**Computed transverse speed of sound, longitudinal speed of sound and shear modulus of crystals of space group Cm**

For 7 crystals of space group Cm, the transverse speed of sound, longitudinal speed of sound and shear modulus were calculated with PBEsol in the unnamed plane-wave code. The results are given below.

| crystal | transverse speed of sound (km/s) | longitudinal speed of sound (km/s) | shear modulus (GPa) |
|---|---|---|---|
| TaAg2Pt2 | 2.2 | 4.38 | 81 |
| AlGaIn2P4 | 3.1 | 5.58 | 39 |
| CdCu2SnSeS3 | 2.2 | 4.49 | 24 |
| Cd6SeS5 | 1.9 | 4.06 | 17 |
| Mg2CdHg3S6 | 1.7 | 3.86 | 16 |
| Sc3GaP4 | 1.7 | 5.28 | 8 |
| Ga3InSb2P2 | 2.6 | 4.58 | 35 |

The shear modulus mostly increases along with the transverse speed of sound, with some exceptions. One exception is Ga3InSb2P2 compared with TaAg2Pt2. Its transverse speed of sound of 2.6 km/s exceeds the 2.2 km/s of TaAg2Pt2, while its shear modulus of 35 GPa is lower than the 81 GPa of TaAg2Pt2.